How bismuth-doped crystals differ in change in volume per atom and distance to the site's neighbours

The table below lists the change in volume per atom and distance to the site's neighbours of 14 bismuth-doped crystals, all calculated with PET-OMat-S in UPET 0.3.1.

| crystal | crystal structure | defect | change in volume (%) | mean distance to neighbours (Å) |
|---|---|---|---|---|
| La5Sb3 | P6_3/mcm | Bi-doped, cell of 32 atoms | 0.401 | 3.436 |
| Mg6GaSb | Pmm2 | Bi-doped, cell of 32 atoms | 1.206 | 3.229 |
| InP | zinc blende | Bi-doped, cell of 32 atoms | 1.809 | 2.779 |
| TiSnS4 | Imma | Bi-doped, cell of 36 atoms | 2.008 | 2.761 |
| GeS | R3m | Bi-doped, −3% biaxial strain in the (0001) plane, cell of 32 atoms | 1.725 | 2.745 |
| SiGe4 | I-4m2 | Bi-doped, cell of 50 atoms | 1.694 | 2.698 |
| Al2AsP | Pm | Bi-doped, cell of 48 atoms | 1.466 | 2.659 |
| Au2S | Pn-3m | Bi-doped, cell of 24 atoms | 6.146 | 2.647 |
| CoNi2S4 | I4_1/amd | Bi-doped, cell of 28 atoms | 8.873 | 2.588 |
| WSnO5 | C2 | Bi-doped, cell of 28 atoms | 2.768 | 2.242 |
| ZrO2 | P4_2/nmc | Bi-doped, cell of 24 atoms | 2.815 | 2.233 |
| ZrTi3O8 | Cmmm | Bi-doped, cell of 24 atoms | 5.659 | 2.223 |
| Sr2ZrTiO6 | I4/m | Bi-doped, cell of 40 atoms | 1.878 | 2.214 |
| Si3GeO8 | P2/m | Bi-doped, cell of 48 atoms | 4.491 | 2.089 |

- Where the change in volume per atom is larger, the distance to the site's neighbours is mostly smaller.
- Not every pair fits. With a change in volume per atom of 6.146 %, Bi-doped Au2S is ahead of Bi-doped Sr2ZrTiO6 at 1.878 %, but its distance to the site's neighbours of 2.647 Å is larger than the 2.214 Å of Bi-doped Sr2ZrTiO6.
- A further case is Bi-doped InP set beside Bi-doped Al2AsP. Here the larger change in volume per atom belongs to Bi-doped InP, 1.809 % against 1.466 %, yet Bi-doped InP comes out with a distance to the site's neighbours of 2.779 Å, which is larger than the 2.659 Å of Bi-doped Al2AsP.
- Looking at change in volume per atom alone, Bi-doped CoNi2S4 leads with 8.873 %, and Bi-doped La5Sb3 trails with 0.401 %.
- On average, the change in volume per atom comes to 4.688 % for the 4 crystals that contain sulfur, and to 2.419 % for the rest.